Density, formation energy and mean nearest-neighbour distance across crystals that contain nitrogen

The table below covers 8 crystals that contain nitrogen. The density, formation energy and mean nearest-neighbour distance in it were calculated with PET-OMat-S, using UPET.

| crystal | structure | density (g/cm³) | formation energy (eV/atom) | mean nearest-neighbour distance (Å) |
|---|---|---|---|---|
| CdGe2SnN4 | Cm | 6.3 | 0.15 | 1.9503 |
| Al2GaAsN2 | I-4m2 | 4.3 | −0.54 | 2.0419 |
| ScAl3Ga2N6 | C2/m | 5.1 | −0.94 | 2.0487 |
| InAlN2 | I4_1/amd | 6.5 | −0.33 | 2.0578 |
| YScGa6N8 | C2/m | 6.4 | −0.43 | 2.0799 |
| YGa2N3 | C2/c | 6.4 | −0.55 | 2.1083 |
| Hf2VN3 | I4/mmm | 11.4 | −1.55 | 2.1589 |
| Ta3Nb4N7 | I4/mmm | 10.9 | −0.98 | 2.1964 |

The density spans from 4.3 g/cm³ for Al2GaAsN2 up to 11.4 g/cm³ for Hf2VN3. If you sort by density, you'll see that the mean nearest-neighbour distance mostly goes up along with it, so a higher density tends to come with a larger mean nearest-neighbour distance. Not every crystal fits, though. InAlN2 has a density of 6.5 g/cm³ against 6.4 g/cm³ for YGa2N3, but its mean nearest-neighbour distance, at 2.0578 Å, is smaller than the 2.1083 Å of YGa2N3. Averaged over the 4 crystals that contain gallium, the density is 5.5 g/cm³, while the others come to 8.8 g/cm³.